Table of outward shift of the neighbours and maximum gap near the Fermi level: phosphorus vacancies in crystals that contain phosphorus

I computed the outward shift of the neighbours and maximum gap near the Fermi level for 12 phosphorus vacancies in crystals that contain phosphorus with PBE, using Quantum ESPRESSO, and collect the results in the following table.

```
crystal,crystal structure,defect,mean outward shift of neighbours (Å),max. gap near the Fermi level (eV)
BaSr2P2O8,R-3m,"P vacancy, cell of 25 atoms",-0.339,0.519
MgMo2P2O10,P1,"P vacancy (site 1 of 2), cell of 29 atoms",0.295,1.910
CuP2,P2_1/c,"P vacancy (5-fold site), cell of 23 atoms",0.201,0.405
B4PN3,P-43m,"P vacancy, cell of 63 atoms",-0.064,1.921
B4P3N,Pmm2,"P vacancy (site 2 of 2), cell of 31 atoms",0.075,1.040
K4HgP2,R-3m,"P vacancy, cell of 27 atoms",-0.342,1.035
GaInAsP,R3m,"P vacancy, cell of 27 atoms",-0.200,0.697
AlInP2,R3m,"P vacancy (next to 3 Al and 1 In), cell of 27 atoms",-0.086,0.898
In4As3P,P-43m,"P vacancy, cell of 31 atoms",-0.192,0.468
In2AsP,P-4m2,"P vacancy, cell of 31 atoms",-0.208,0.530
Al2AsP,Cm,"P vacancy (site 3 of 3), cell of 35 atoms",-0.165,0.899
Na4CuAuP2,C2/m,"P vacancy, cell of 31 atoms",0.023,0.581
```

The maximum gap near the Fermi level and the outward shift of the neighbours do not appear to be related in any clear way here. Among these crystals, the outward shift of the neighbours of the P vacancy in MgMo2P2O10 is largest, at 0.295 Å, while that of the P vacancy in K4HgP2 is smallest, at -0.342 Å.